Each row is one of 10 films that contain palladium, and the columns give its work function and net spin moment per atom as calculated with PBEsol using VASP.

```
crystal             crystal structure                    film  work function (eV)  net moment per atom (μB)
NiPd3(001)                       C2/c                   8.8 Å                5.25                       0.5
LiMnPd2(110)                  Heusler                   8.5 Å                4.17                       1.2
Ni5Pd(100)                       C2/m                  15.1 Å                4.73                       0.6
Ni5Pd3Pt2(110)                      –  9 Å, Pt at the surface                5.44                       0.5
Mn2FeCuPd2Si2(110)                  –  8 Å, Cu at the surface                4.70                       1.1
Ni2Pd(010)                       Immm                   3.5 Å                5.05                       0.6
Fe3Au3Pd2(111)                      –  9 Å, Fe at the surface                4.71                       1.2
Co4CuPd(110)                        –  7 Å, Cu at the surface                4.74                       1.2
CoNiPd(110)                      I4mm                   3.7 Å                4.99                       1.0
Mn2AgPdAs2(001)                 P-4m2                  19.5 Å                4.09                       1.4
```

Where the net spin moment per atom is larger, the work function is usually smaller. Mn2FeCuPd2Si2(110) and Co4CuPd(110) break the rule: Co4CuPd(110) has a larger net spin moment per atom (1.2 μB against 1.1 μB) and still a larger work function (4.74 eV against 4.70 eV). The 5 crystals that contain nickel have a mean net spin moment per atom of 0.6 μB, the others one of 1.2 μB.